## Band gaps across crystals of space group P6_3/mmc

This brief covers 9 crystals of space group P6_3/mmc. Their band gaps, as listed in the table, were calculated with WC in Quantum ESPRESSO. The structures used here are those obtained from an earlier relaxation with PBEsol. The values of mean atomic mass derive from the composition, not from the calculations. It is known that WC generally underestimates band gaps relative to measurement.

\begin{tabular}{lrr}
\hline
crystal & mean atomic mass (u) & band gap (eV) \\
\hline
Pt2Sn3 & 149.26 & 0.000 \\
NiRu2 & 86.94 & 0.000 \\
Ba3ReH7 & 55.02 & 0.377 \\
LaAl3 & 54.96 & 0.000 \\
CuS & 47.80 & 0.000 \\
Sr3ReH7 & 41.47 & 0.815 \\
MgMoN2 & 37.07 & 0.745 \\
Ca3ReH7 & 28.50 & 1.345 \\
Mg3ReH7 & 24.20 & 2.562 \\
\hline
\end{tabular}

A larger band gap is, for the most part, accompanied by a lower mean atomic mass. Ba3ReH7 and CuS run against this tendency. The band gap of Ba3ReH7 is larger (0.377 eV against 0.000 eV), yet its mean atomic mass is higher (55.02 u against 47.80 u). Along Mg3ReH7 2.562 eV, Ca3ReH7 1.345 eV, Sr3ReH7 0.815 eV, Ba3ReH7 0.377 eV, the band gap declines consistently as the varying element descends its group.